Density of states near the Fermi level and mean nearest-neighbour distance across a set of films that contain silicon

We start from 9 films that contain silicon. For each of them the table gives the density of states near the Fermi level and mean nearest-neighbour distance, calculated at the PBE level with VASP.

| crystal | crystal structure | film | DOS within 0.2 eV of the Fermi level (states/eV per atom) | mean nearest-neighbour distance (Å) |
|---|---|---|---|---|
| Si2SeO3(100) | – | 8 Å, Se at the surface | 0.1 | 1.8808 |
| Si5SnC2(010) | Cm | 8.9 Å | 0.2 | 2.0244 |
| Co2NiSi6(11-20) | P-3m1 | 5.7 Å | 0.5 | 2.3027 |
| NiSi2(111) | – | 13 Å, Si at the surface | 0.3 | 2.3373 |
| CoNiSiGe(001) | P2_1 | 13.8 Å | 0.5 | 2.3431 |
| PtSi(001) | Pnma | 12.0 Å | 0.3 | 2.4199 |
| La2GaCo2Si(100) | – | 8 Å, Ga at the surface | 0.9 | 2.4786 |
| ZrHfSi2(010) | Pmc2_1 | 10.6 Å | 0.7 | 2.5731 |
| YbZrSi2(010) | Amm2 | 6.1 Å | 0.8 | 2.6385 |

Compare the mean nearest-neighbour distance with the density of states near the Fermi level: where one is larger, the other is usually higher too. The tendency does not hold for PtSi(001) and Co2NiSi6(11-20). The mean nearest-neighbour distance of PtSi(001) is larger, 2.4199 Å against 2.3027 Å, but its density of states near the Fermi level, 0.3 states/eV per atom, is lower than that of Co2NiSi6(11-20), 0.5 states/eV per atom. Of the crystals in the table, YbZrSi2(010) has the largest mean nearest-neighbour distance, 2.6385 Å, and Si2SeO3(100) has the smallest, 1.8808 Å.